Crystals that contain oxygen, minimum direct gaps

I calculated the minimum direct gaps of 8 crystals that contain oxygen with PW91, using FLEUR, and collected the results in the table below. The geometries were relaxed with r2SCAN in a separate step before I ran these calculations. Unlike the other columns, the mean atomic mass needs no calculation beyond the formula.

```
crystal           structure  minimum direct gap (eV)  mean atomic mass (u)
LiCoO2                 R-3m                     1.16                 24.47
Y4AsClO4               P2/m                     1.30                 53.00
Ba2HfTiO6             Fm-3m                     2.47                 59.70
HfPbO3     cubic perovskite                     2.48                 86.74
ZrHfPb2O6               R3m                     3.09                 78.01
BaSrZr2O6              Cmcm                     3.48                 50.34
HfO2               fluorite                     3.82                 70.16
BeO                P4_2/mnm                     7.31                 12.51
```

I find the largest minimum direct gap for BeO (7.31 eV) and the smallest minimum direct gap for LiCoO2 (1.16 eV). I could not find a clear link between the mean atomic mass and the minimum direct gap in these data.